### Results for crystals of space group P-62m that contain tin: densities of states near the Fermi level

This table holds densities of states near the Fermi level for 6 crystals of space group P-62m that contain tin. The values come from PBEsol calculations run in SIESTA. Structural relaxation was done beforehand, with r2SCAN. The mean atomic mass needs no calculation, since the formula already fixes it.

| crystal | mean atomic mass (u) | DOS within 0.2 eV of the Fermi level (states/eV per atom) |
|---|---|---|
| LuAgSn | 133.8 | 0.1 |
| YAgSn | 105.2 | 0.2 |
| ScAgSn | 90.5 | 0.2 |
| ZrHfSn | 129.5 | 0.5 |
| Ti3Co3Si2Sn | 55.0 | 0.8 |
| HfAgSn | 135.0 | 0.8 |

Knowing the density of states near the Fermi level of a crystal in this table tells little about its mean atomic mass.